For 9 crystals that contain zinc, we calculated formation energy and minimum direct gap with PBEsol, using SIESTA 5.4.2. The results are given in the following table. Note on the table: the mean atomic mass follows from the formula and is not an output of the calculations.

```
crystal,formation energy (eV/atom),mean atomic mass (u),minimum direct gap (eV)
RbKZn2F6 (P4/mmm),-2.71,37,5.449
Zn4CdTe5 (R3m),-0.25,101,1.068
Mg2ZnO3 (Immm),-2.43,27,3.473
HgZnTe2 (R3m),-0.18,130,0.341
TiZnBr6 (R-3),-1.24,74,1.177
Zn4PbTe5 (R3m),-0.21,111,1.235
MgZn2O3 (P6_3mc),-1.91,34,1.469
Zn6TeSeS4 (P3m1),-0.65,61,0.211
ZnSiO3 (R-3),-2.27,28,4.152
```

Of all entries, Zn6TeSeS4 shows the smallest minimum direct gap, 0.211 eV, and RbKZn2F6 the largest, 5.449 eV. When the crystals are compared pairwise, the one with the higher formation energy mostly has the smaller minimum direct gap. Not every pair follows the rule. For Zn4PbTe5 the formation energy is -0.21 eV/atom and for Zn6TeSeS4 it is -0.65 eV/atom, yet the minimum direct gap of Zn4PbTe5 (1.235 eV) is larger than that of Zn6TeSeS4 (0.211 eV).